Here we look at 7 point defects in crystals that contain antimony. For each one the table gives maximum shift of a host atom and outward shift of the neighbours, calculated with PBEsol using VASP.

\begin{tabular}{lrrrr}
\hline
crystal & crystal structure & defect & max. shift of a host atom (Å) & mean outward shift of neighbours (Å) \\
\hline
Al2GaIn3Sb6 & P-4m2 & Sb vacancy (site 3 of 3), cell of 23 atoms & 1.05 & -0.26 \\
In2BSbAs2 & Imm2 & B-on-Sb antisite, cell of 30 atoms & 0.81 & -0.52 \\
Ga3Sb2As & I-4m2 & Sb-on-Ga antisite (next to 4 Sb), cell of 30 atoms & 0.26 & 0.26 \\
GaIn2Sb2As & Pmn2\_1 & In vacancy (next to 3 As and 1 Sb), cell of 23 atoms & 0.74 & -0.39 \\
In6SbAsP4 & Pm & In vacancy (site 1 of 6), cell of 23 atoms & 0.25 & -0.17 \\
LaAgSb2 & P4/nmm & La vacancy, cell of 31 atoms & 0.05 & -0.04 \\
Al4SbAs3 & Cm & Al vacancy (site 2 of 4), +1.2\% biaxial strain in the (10-10) plane, cell of 31 atoms & 0.16 & -0.12 \\
\hline
\end{tabular}

Sorting the rows by maximum shift of a host atom reveals a pattern. Crystals whose maximum shift of a host atom is larger tend to have an outward shift of the neighbours that is smaller, though not in every case. The tendency does not hold everywhere. Take the Sb-on-Ga antisite in Ga3Sb2As and the Al vacancy in Al4SbAs3. The maximum shift of a host atom of the Sb-on-Ga antisite in Ga3Sb2As is 0.26 Å and that of the Al vacancy in Al4SbAs3 is 0.16 Å, so the Sb-on-Ga antisite in Ga3Sb2As has the larger maximum shift of a host atom. Even so, the outward shift of the neighbours of the Sb-on-Ga antisite in Ga3Sb2As is larger than that of the Al vacancy in Al4SbAs3, 0.26 Å compared with -0.12 Å.